Listed below are the maximum gap near the Fermi level and maximum atomic spin moment of 11 point defects in crystals that contain scandium, as calculated with HSE06 using the unnamed code. Prior to these calculations, all structures had been relaxed with PBE.

| crystal | crystal structure | defect | max. gap near the Fermi level (eV) | max. spin moment of an atom (μB) |
|---|---|---|---|---|
| ScInO3 | R3c | Ce-doped, cell of 40 atoms | 3.1 | 0.911 |
| Sc2O3 | C2/m | Sc vacancy (site 1 of 3), cell of 29 atoms | 3.0 | 0.787 |
| ScGa3O6 | Cm | Ga vacancy (site 1 of 3), cell of 29 atoms | 2.0 | 0.777 |
| ScInCdO4 | R3m | Cd vacancy, cell of 27 atoms | 1.5 | 0.607 |
| YSc2Al2InN6 | P1 | Sc vacancy (site 2 of 2), cell of 35 atoms | 1.4 | 0.597 |
| ScAlN2 | Pmn2_1 | Sc vacancy, cell of 31 atoms | 1.7 | 0.588 |
| ScAlO3 | R32 | P-doped, cell of 40 atoms | 2.0 | 0.340 |
| Sc2Si2O7 | C2/m | Sn-doped, cell of 55 atoms | 2.9 | 0.194 |
| LuScSi2O7 | C2 | Cd-doped, cell of 44 atoms | 5.7 | 0.190 |
| ScB3O6 | C2 | Pb-doped, cell of 40 atoms | 3.7 | 0.173 |
| ScAlIn2N4 | P-42m | 6.25% Cd | 1.6 | 0.155 |

- The largest maximum gap near the Fermi level in the table is found for Cd-doped LuScSi2O7, at 5.7 eV, and the smallest for the Sc vacancy in YSc2Al2InN6, at 1.4 eV.
- A systematic dependence of the maximum atomic spin moment on the maximum gap near the Fermi level cannot be identified from these data.
- A mean maximum gap near the Fermi level of 1.7 eV is obtained for the 4 crystals that contain aluminium, compared with 3.1 eV for the rest.